## Oxygen vacancies: maximum shift of a host atom and outward shift of the neighbours

Below are maximum shift of a host atom and outward shift of the neighbours for 7 oxygen vacancies. The values come from MACE-MPA-0 calculations run in MACE 0.3.16.

| crystal | crystal structure | defect | max. shift of a host atom (Å) | mean outward shift of neighbours (Å) |
|---|---|---|---|---|
| SiO2 | P6_322 | O vacancy (site 2 of 2), cell of 35 atoms | 0.37 | −0.371 |
| Si2GeO6 | C2 | O vacancy (site 3 of 3), cell of 53 atoms | 0.57 | −0.320 |
| YTaO4 | I-4m2 | O vacancy (next to 2 Ta), cell of 29 atoms | 0.20 | 0.195 |
| Ru3WO8 | Pmmm | O vacancy (site 4 of 4), cell of 23 atoms | 0.58 | −0.277 |
| MgZnO2 | Cm | O vacancy (site 2 of 6), cell of 35 atoms | 0.34 | −0.098 |
| SiGeSn2O8 | Immm | O vacancy (next to 1 Si and 2 Sn), cell of 23 atoms | 0.20 | −0.032 |
| LiInO | P4/mmm | O vacancy, −1.5% biaxial strain in the (001) plane, cell of 23 atoms | 0.18 | 0.122 |

The maximum shift of a host atom ranges from 0.18 Å for the O vacancy in LiInO to 0.58 Å for the O vacancy in Ru3WO8. The table shows a tendency: a larger maximum shift of a host atom goes mostly with a smaller outward shift of the neighbours. Against the trend, the O vacancy in Ru3WO8 has a larger maximum shift of a host atom than the O vacancy in SiO2, 0.58 Å against 0.37 Å, and an outward shift of the neighbours that is larger, −0.277 Å against −0.371 Å.